Using GPAW at the PBE0@PBE level, we computed the minimum direct gaps of 13 crystals of four elements. The table collects these results. The crystal structures had been relaxed with PBEsol before these calculations. Unlike the other values, the mean atomic mass needs no calculation beyond the formula.

| crystal | structure | mean atomic mass (u) | minimum direct gap (eV) |
|---|---|---|---|
| BaCdSbF | P4/nmm | 97.62 | 1.5 |
| ZnCdTeSe | R3m | 96.09 | 2.3 |
| KYHf2Se6 | Amm2 | 95.88 | 2.4 |
| Al2GaInSe6 | Pm | 71.23 | 2.5 |
| NbZn2BiN4 | Pm | 61.08 | 2.6 |
| AgBi2S3Cl | P2_1/m | 93.92 | 2.6 |
| Al3In5AsP7 | Cm | 59.17 | 2.6 |
| MgZnCd2Se4 | P222_1 | 78.80 | 2.9 |
| Cs2Pt3Se2S2 | Fmm2 | 119.24 | 3.2 |
| YAl2GaN4 | P-42m | 33.58 | 4.4 |
| Na2MoSnO6 | R-3 | 35.66 | 5.1 |
| KLi3GeO4 | P-1 | 21.84 | 6.2 |
| Sr2ZrHfO6 | P4/mmm | 54.09 | 6.4 |

In most cases, the crystal with the higher mean atomic mass has the smaller minimum direct gap. Cs2Pt3Se2S2 and Al2GaInSe6 go against this. The mean atomic mass is higher for Cs2Pt3Se2S2 (119.24 u) than for Al2GaInSe6 (71.23 u), whereas the minimum direct gap of Cs2Pt3Se2S2, 3.2 eV, is larger than that of Al2GaInSe6, 2.5 eV. The minimum direct gap is largest for Sr2ZrHfO6, at 6.4 eV, and smallest for BaCdSbF, at 1.5 eV. Averaged over the 3 crystals that contain oxygen, the minimum direct gap is 5.9 eV. For the remaining crystals the average is 2.7 eV.